# Band gap, ionisation energy and electron affinity in a set of films that contain calcium

We calculated the band gap, ionisation energy and electron affinity of 10 films that contain calcium with r2SCAN in VASP, and the table collects the results. All structures were taken after a relaxation with PBE.

| crystal | crystal structure | film | band gap (eV) | ionisation energy (eV) | electron affinity (eV) |
|---|---|---|---|---|---|
| CaZn2Sb2(10-11) | P-3m1 | 6.9 Å | 0.830 | 4.45 | 3.62 |
| Ca2Zn2SeS3(11-20) | P3m1 | 8.3 Å | 2.851 | 5.40 | 2.55 |
| CaV2O6(110) | C2/m | 10.4 Å | 2.788 | 7.64 | 4.85 |
| KCaCO3F(11-20) | P-6m2 | 12.9 Å | 4.626 | 6.05 | 1.43 |
| CaClF(11-20) | P6_3/mmc | 7.8 Å | 6.118 | 7.42 | 1.30 |
| SrCa2Br2F4(110) | – | 10 Å, Br at the surface | 4.678 | 7.95 | 3.28 |
| CaO(110) | rock salt | 3.4 Å | 2.811 | 3.98 | 1.17 |
| Ba2CaMoO6(110) | Fm-3m | 6.0 Å | 2.814 | 4.93 | 2.11 |
| CaMnO3(100) | Pnma | 10.7 Å | 0.595 | 6.09 | 5.50 |
| Ca2HF3(111) | – | 13 Å, H at the surface | 5.103 | 6.27 | 1.17 |

A larger electron affinity tends to go with a smaller band gap in this table. The tendency does not hold for SrCa2Br2F4(110) and CaO(110). Although SrCa2Br2F4(110) has the larger electron affinity, 3.28 eV compared with 1.17 eV, its band gap of 4.678 eV is larger than the 2.811 eV of CaO(110). The band gap ranges from 0.595 eV for CaMnO3(100) to 6.118 eV for CaClF(11-20).